Using the unnamed code at the PBEsol level, we calculated the density, mean nearest-neighbour distance and bulk modulus of 13 crystals that contain antimony. The results are tabulated below.

```
crystal             density (g/cm³)  mean nearest-neighbour distance (Å)  bulk modulus (GPa)
K5BaSrSb3 (I-4m2)               3.1                                 3.54               16.44
GaInSb2 (P-4m2)                 5.6                                 2.71               46.65
Ga3InSb4 (P3m1)                 5.6                                 2.67               47.86
AlGaInSb3 (P6_3mc)              5.2                                 2.69               47.98
AlGa3In2Sb6 (P31m)              5.4                                 2.68               48.15
InAlSb2 (I-42d)                 5.0                                 2.71               48.18
Pb3Sb (Pmmm)                   10.5                                 3.44               51.10
LaSb (rock salt)                6.4                                 3.23               57.37
In6SbAs2P3 (P31m)               5.3                                 2.59               57.47
ScSbS2 (C2/c)                   4.2                                 2.55               64.47
AlGa3SbAs3 (Pmm2)               5.0                                 2.48               65.00
Ga3Sb2N (I-4m2)                 5.9                                 2.35               69.91
Ga6SbAs2P3 (Pm)                 4.9                                 2.39               72.23
```

At 72.23 GPa, the bulk modulus of Ga6SbAs2P3 is the highest in the set. At the other end, K5BaSrSb3 has a bulk modulus of 16.44 GPa. Crystals with a larger mean nearest-neighbour distance generally have a lower bulk modulus, although the trend is not without exceptions. The tendency does not hold for LaSb and Ga3InSb4. The mean nearest-neighbour distance is 3.23 Å for LaSb and 2.67 Å for Ga3InSb4, while the bulk modulus is 57.37 GPa and 47.86 GPa respectively, so the bulk modulus of LaSb is higher. Pb3Sb and AlGaInSb3 provide a further counter-example. The mean nearest-neighbour distance is larger for Pb3Sb than for AlGaInSb3, at 3.44 Å and 2.69 Å respectively, whereas the bulk modulus of Pb3Sb (51.10 GPa) is higher than that of AlGaInSb3 (47.98 GPa). The mean bulk modulus is 64.90 GPa among the 3 crystals that contain arsenic and 49.81 GPa among the rest.